The minimum optical phonon frequency, maximum zone-centre phonon frequency without LO shift and mean nearest-neighbour distance of crystals that contain carbon

The minimum optical phonon frequency, maximum zone-centre phonon frequency without LO shift and mean nearest-neighbour distance of 12 crystals that contain carbon are shown below. They were computed with VASP 6.6.1 at the PBEsol level.

```
crystal   structure  min. optical phonon at Γ (cm⁻¹)  max. phonon at Γ, no LO shift (cm⁻¹)  mean nearest-neighbour distance (Å)
NdRh3C        Pm-3m                            49.16                                 368.4                               2.2435
Ti3GeC2    P6_3/mmc                            85.98                                 678.1                               2.2005
Ti2VC3         Immm                           239.80                                 695.6                               2.1037
Si2GeC         P3m1                           102.81                                 706.6                               2.0348
Ta3SiC4       P-43m                           119.62                                 721.8                               1.9762
HfSiCN          R3m                           176.89                                 725.6                               2.0746
Si2C           P3m1                           117.20                                 775.5                               1.9609
Al2CO         P-4m2                           299.41                                 796.8                               1.9300
Si3GeC2        P3m1                            85.72                                 879.4                               1.9710
CO2          P3_221                           197.67                                1178.2                               1.3938
Li2CO3     P6_3/mcm                           147.94                                1411.9                               1.5725
CaPbC2O6        R-3                            45.37                                1416.4                               1.5254
```

The mean nearest-neighbour distance ranges from 1.3938 Å for CO2 to 2.2435 Å for NdRh3C. The mean nearest-neighbour distance and the maximum zone-centre phonon frequency without LO shift tend to move in opposite directions. A larger mean nearest-neighbour distance usually goes with a lower maximum zone-centre phonon frequency without LO shift. The tendency does not hold for HfSiCN and Si2GeC. The mean nearest-neighbour distance of HfSiCN is larger: 2.0746 Å against 2.0348 Å. But its maximum zone-centre phonon frequency without LO shift is higher: 725.6 cm⁻¹ against 706.6 cm⁻¹.